The calculations cover 9 point defects in crystals that contain tantalum. They were run with EAM in LAMMPS 22 Jul 2025. The table collects the resulting distance to the site's neighbours and change in volume per atom.

```
crystal   crystal structure                                               defect  mean distance to neighbours (Å)  change in volume (%)
Ta                      bcc                                             12.5% Zr                            2.887                 2.881
Ta2Al5Ag             P4/mmm                           Pt-doped, cell of 32 atoms                            2.970                 2.663
TaAl3            Cu3Au type                           Cu-doped, cell of 32 atoms                            2.827                 2.394
TaWMo2                 P2/m                                               25% Zr                            2.804                 1.109
Ta2W2Mo                 R3m                           Ag-doped, cell of 35 atoms                            2.810                 0.560
TaPd3                I4/mmm                           Ag-doped, cell of 36 atoms                            2.841                 0.311
TaW                    Cmmm                                             12.5% Mo                            2.793                -0.031
TaCo6W                P-6m2  5.56% Ni, +0.75% biaxial strain in the (0001) plane                            2.553                -0.047
TaCo3            Cu3Au type                                              12.5% W                            2.591                -0.106
```

Crystals with a larger distance to the site's neighbours mostly have a larger change in volume per atom as well. This is a tendency, not a strict rule. Ag-doped TaPd3 and TaWMo2 with 25% Zr do not fit the tendency. Ag-doped TaPd3 has a larger distance to the site's neighbours (2.841 Å, against 2.804 Å for TaWMo2 with 25% Zr). Its change in volume per atom is smaller all the same (0.311 %, against 1.109 %). Cu-doped TaAl3 and Ag-doped TaPd3 have nearly the same distance to the site's neighbours: 2.827 Å and 2.841 Å. Their change in volume per atom differs clearly: 2.394 % against 0.311 %. The distance to the site's neighbours is largest for Pt-doped Ta2Al5Ag (2.970 Å). It is smallest for TaCo6W with 5.56% Ni (2.553 Å).